Calculations with PBE in GPAW provide the band gap and volume per atom of the 10 crystals that contain oxygen shown in the table below.

```
crystal,structure,band gap (eV),volume per atom (Å³)
TiMoPb2O6,Fm-3m,0.000,12.8
ScPb2BiO6,P4/mmm,0.000,14.6
MgCd2SnO4,P4mm,0.223,15.3
W2MoO9,P-3m1,0.311,14.0
ZnCu2O4,I4_1/amd,0.344,11.7
Ba2Ti3PbO9,P4/mmm,1.805,12.9
PbBiClO2,Cmcm,2.103,20.4
HfTi2Pb3O9,Pmm2,2.125,14.0
RbIO4,F-43m,2.204,26.0
SiCO4,F-43m,5.734,13.7
```

In these data, knowledge of the band gap gives little indication of the volume per atom. With a band gap of 2.103 eV, PbBiClO2 closely matches HfTi2Pb3O9 (2.125 eV), but the volume per atom of PbBiClO2, 20.4 Å³, is clearly distinct from the 14.0 Å³ of HfTi2Pb3O9. The volume per atom ranges from 11.7 Å³ for ZnCu2O4 to 26.0 Å³ for RbIO4. With PBE, calculated band gaps tend to fall below the measured values. The densities obtained with PBE are usually slightly too low, since the method tends to give slightly larger volumes than measured.